# Calculated static permittivity and effective electron mass of crystals that contain caesium

This table covers 17 crystals that contain caesium. The columns give static permittivity and effective electron mass, calculated with PBEsol in the unnamed plane-wave code.

| crystal | structure | static relative permittivity | electron mass (mₑ) |
|---|---|---|---|
| Cs4Ca4SbAs2P | I4mm | 13.27 | 0.228 |
| Cs2AgSbCl6 | Fm-3m | 13.14 | 0.349 |
| Cs3KTl4O4 | P1 | 11.12 | 0.408 |
| CsK3Tl4O4 | P1 | 10.65 | 0.404 |
| CsF | rock salt | 9.97 | 0.401 |
| CsCdF3 | cubic perovskite | 9.71 | 0.398 |
| Cs3Rb3I2BrCl3 | Cmm2 | 9.26 | 0.314 |
| Cs2BrCl | P4/mmm | 9.10 | 0.314 |
| Cs3Rb3IBr2Cl3 | Cmm2 | 8.86 | 0.318 |
| CsCl | CsCl type | 8.42 | 0.453 |
| CsBr | CsCl type | 7.99 | 0.295 |
| Cs2TeCl6 | Fm-3m | 7.53 | 0.615 |
| CsAg2ICl2 | P2_1/m | 7.47 | 0.411 |
| Cs4ZrGeCl12 | R-3m | 6.41 | 1.092 |
| Cs2PtF6 | Fm-3m | 5.85 | 2.572 |
| Cs2PtI3Cl | Amm2 | 5.72 | 0.659 |
| Cs2PtCl6 | Fm-3m | 5.68 | 0.834 |

Cs2PtF6 has the largest effective electron mass in the table, 2.572 mₑ. The smallest effective electron mass belongs to Cs4Ca4SbAs2P, with 0.228 mₑ. A higher static permittivity mostly goes with a smaller effective electron mass. Cs3KTl4O4 does not follow this. Its static permittivity is higher than that of CsBr, 11.12 against 7.99. Yet its effective electron mass is larger: 0.408 mₑ against 0.295 mₑ.